### Computed volume per atom and band gap for crystals of space group P-1 that contain nitrogen

What the table holds is the volume per atom and band gap of 13 crystals of space group P-1 that contain nitrogen, and every value comes from an rVV10 calculation run in the unnamed code.

| crystal | volume per atom (Å³) | band gap (eV) |
|---|---|---|
| Te3C4N5 | 16.4 | 0.0 |
| FeC2S2N2 | 15.6 | 0.4 |
| HgH4C3Br2N | 15.3 | 2.2 |
| Se3C4N5 | 14.6 | 0.0 |
| HgH4C3NCl2 | 13.8 | 2.5 |
| H2C8SNF3 | 11.7 | 2.2 |
| PtH12C12N2Cl4 | 11.6 | 0.9 |
| CdH14C14N2Cl2O | 10.9 | 1.9 |
| H6C14SN2OF2 | 10.9 | 0.2 |
| H7C14N2F | 10.6 | 0.2 |
| H5C5SN3 | 10.5 | 1.8 |
| H4C8N | 10.1 | 1.4 |
| H11C16N3 | 9.5 | 1.7 |

If we look down the volume per atom column, Te3C4N5 has the largest volume per atom, 16.4 Å³, while H11C16N3 has the smallest volume per atom, 9.5 Å³. Knowing the band gap of one of these crystals wouldn't let us guess its volume per atom with any confidence. Here's one grouping: 10 crystals that contain hydrogen, with a mean volume per atom of 11.5 Å³, and the others, with a mean of 15.5 Å³. Calculations like these do not tell us whether every one of these crystals can actually be made, and some exist only on paper.